The maximum atomic spin moments of 11 crystals with the spinel structure were calculated with r2SCAN in the unnamed code and are listed below. All structures were first relaxed with PBEsol. Unlike the other columns, the mean atomic mass is not a result of the calculations but of the formula.

| crystal | mean atomic mass (u) | max. spin moment of an atom (μB) |
|---|---|---|
| Cr2CdO4 | 40.1 | 2.459 |
| ZnNi2O4 | 35.3 | 0.949 |
| CdNi2O4 | 42.0 | 0.943 |
| Cr2FeS4 | 41.2 | 3.067 |
| Cr2CdS4 | 49.2 | 2.748 |
| Cr2CdSe4 | 76.0 | 2.896 |
| In2NiS4 | 59.5 | 1.235 |
| Cr2CdTe4 | 103.8 | 3.092 |
| MnCr2O4 | 31.8 | 3.935 |
| In2CuO4 | 51.0 | 0.643 |
| In2FeS4 | 59.1 | 3.254 |

Of all entries, MnCr2O4 has the largest maximum atomic spin moment and In2CuO4 the smallest: 3.935 μB and 0.643 μB. There is no clear relation between the maximum atomic spin moment and the mean atomic mass of these crystals. In the series Cr2CdO4 2.459 μB, Cr2CdS4 2.748 μB, Cr2CdSe4 2.896 μB, Cr2CdTe4 3.092 μB, one element moves down its group, and the maximum atomic spin moment rises at each step.